Density of states near the Fermi level and work function: results for films with (11-20) faces

Calculations with rSCAN in GPAW gave density of states near the Fermi level and work function for 11 films with (11-20) faces, as tabulated below. Geometries come from an earlier relaxation with PBE.

```
crystal,crystal structure,film,DOS within 0.2 eV of the Fermi level (states/eV per atom),work function (eV)
Si5C(11-20),–,"7 Å, Si at the surface",0.161,5.056
GaCuTe2(11-20),R-3m,6.0 Å,0.669,4.874
NiAuSn2(11-20),P-3m1,10.4 Å,0.578,4.676
Si4SnC(11-20),–,"7 Å, Sn at the surface",0.184,4.514
TiBeB(11-20),P-6m2,9.8 Å,0.536,4.410
MoC(11-20),WC type,10.2 Å,0.413,4.318
Al(11-20),hcp,21.5 Å,0.423,4.231
Li2ZnSi3(11-20),P3m1,8.1 Å,0.240,4.225
AlCu(11-20),WC type,9.8 Å,0.278,4.135
SrLaGe4(11-20),–,"8 Å, La at the surface",0.496,4.035
Ti2Ta(11-20),–,"9 Å, Ta at the surface",1.456,3.846
```

The highest density of states near the Fermi level in the table belongs to Ti2Ta(11-20) at 1.456 states/eV per atom, the lowest to Si5C(11-20) at 0.161 states/eV per atom. The data show no consistent pattern between work function and density of states near the Fermi level. Mean density of states near the Fermi level is 0.195 states/eV per atom for the 3 crystals that contain silicon and 0.606 states/eV per atom for the rest.